Point defects in crystals that contain oxygen compared by maximum atomic spin moment and gap between filled and empty levels

Using VASP with HSE06, we obtained the maximum atomic spin moment and gap between filled and empty levels of 13 point defects in crystals that contain oxygen, listed in the table below. Structures used here come from earlier relaxations with r2SCAN.

```
crystal    crystal structure                                      defect  max. spin moment of an atom (μB)  gap between filled and empty levels (eV)
YAlO3                   Pnma                  Zn-doped, cell of 40 atoms                             0.179                                       0.8
LiNbO3                   R-3                  Sn-doped, cell of 40 atoms                             0.245                                       0.4
ScAsO4              I4_1/amd            H interstitial, cell of 37 atoms                             0.254                                       2.1
TiO2                    Pnma                                    6.25% Sb                             0.354                                       0.6
SiO2                P4_2/mnm                  Li-doped, cell of 24 atoms                             0.362                                       0.0
PbTiO3                  P4mm                                      25% Ga                             0.409                                       1.3
ZnGa2O4               spinel                Ga vacancy, cell of 27 atoms                             0.420                                       0.0
MgSiO3                  Cmcm                                      25% Bi                             0.425                                       1.8
ZnCu2O4               I4_1/a         Cu-on-Zn antisite, cell of 28 atoms                             0.767                                       1.6
GeO2                  rutile                  Nb-doped, cell of 24 atoms                             0.774                                       1.3
MgWO4                   P2/c                  Cu-doped, cell of 24 atoms                             0.799                                       3.1
MgTiO3                     –  Ti-on-Mg antisite, sheet, cell of 30 atoms                             0.879                                       0.2
Ba2NbFeO6              Fm-3m                  Sn-doped, cell of 40 atoms                             4.232                                       0.0
```

The Ga vacancy in ZnGa2O4 and MgSiO3 with 25% Bi have nearly the same maximum atomic spin moment, 0.420 μB and 0.425 μB, but clearly different gaps between filled and empty levels, 0.0 eV and 1.8 eV. In these data, the gap between filled and empty levels does not follow the maximum atomic spin moment in any clear way. The 3 crystals that contain magnesium have a mean gap between filled and empty levels of 1.7 eV, the others one of 0.8 eV.